**Volume per atom and density across crystals that contain platinum**

Table entries give the volume per atom and density for 20 crystals that contain platinum. These values come from PBE calculations carried out in VASP. Mean atomic masses are taken from the formula of each crystal.

```
crystal	volume per atom (Å³)	density (g/cm³)	mean atomic mass (u)
Ca3PtH2 (P6_3/mmc)	27.47	3.20	53
Ni3PtSi4 (P4mm)	12.61	7.96	60
Zn2PtO3 (P-6m2)	11.99	8.63	62
PtH2 (P6_3/mmc)	12.99	8.40	66
PtSeS4 (P-3m1)	22.45	4.96	67
PtSeS4 (F-43m)	17.82	6.25	67
PtS2 (fluorite)	17.71	8.10	86
Pd2PtSe6 (P-31m)	20.94	7.77	98
GaPtSe3 (cubic perovskite)	25.49	6.54	100
TaPtGe4 (Cm)	17.75	10.39	111
Ga2Pt (antifluorite)	18.10	10.23	112
In2PtSe2 (Cmmm)	28.81	6.72	117
PtSe2 (I4/mcm)	19.53	10.01	118
PtICl (P6_3mc)	41.72	4.74	119
Pd3Pt (Fm-3m)	15.49	13.78	129
Pt3S2 (P-3m1)	16.37	13.17	130
PtGe (P2_12_12_1)	16.87	13.18	134
Pt2F (antifluorite)	15.47	14.64	136
PtSb2 (Pnnm)	24.36	9.97	146
CuPt2 (P6/mmm)	15.22	16.50	151
```

The table shows a tendency for the mean atomic mass to grow as the density grows. The tendency does not hold for Zn2PtO3 and PtICl: Zn2PtO3 has the higher density, 8.63 g/cm³ against 4.74 g/cm³, but a lower mean atomic mass, 62 u against 119 u. Of the two, PtICl is the less dense, although its atoms are heavier. The reason is that its atoms take up more room, with a volume per atom of 41.72 Å³ against 11.99 Å³ for Zn2PtO3. Density is the mean atomic mass divided by the volume per atom. The larger volume therefore outweighs the higher mass.